**Results for crystals of space group P-3m1: lattice parameter a, density and band gap**

The following table lists 10 crystals of space group P-3m1 together with their lattice parameter a, density and band gap, values that were obtained from BEEF-vdW calculations carried out in VASP. It should be kept in mind that the mean atomic mass is determined by the formula and is not an outcome of the calculations.

```
crystal   a (Å)  density (g/cm³)  band gap (eV)  mean atomic mass (u)
Y2O3      3.678              5.4           4.23                 45.16
La2O3     3.951              6.4           3.82                 65.16
ZnCdC2N4  3.469              4.3           2.24                 32.23
Y2CuAgO4  3.550              5.2           1.92                 51.65
SrMg2As2  4.456              3.7           1.49                 57.21
HfV2C3    3.078              8.6           0.00                 52.73
HfNb2C3   3.210              9.5           0.00                 66.72
HfMo2C3   3.137             10.2           0.00                 67.74
HfW2C3    3.145             14.6           0.00                 97.03
Ga2Fe2S5  3.657              3.8           0.00                 45.72
```

There is a general tendency for the lattice parameter a to increase along with the band gap: a larger band gap usually goes together with a larger lattice parameter a. An exception can be seen in Y2O3 compared with SrMg2As2, since Y2O3 has a larger band gap (4.23 eV as opposed to 1.49 eV) but a smaller lattice parameter a (3.678 Å as opposed to 4.456 Å). The mean band gap is 3.32 eV among the 3 crystals that contain oxygen and 0.53 eV among those that do not.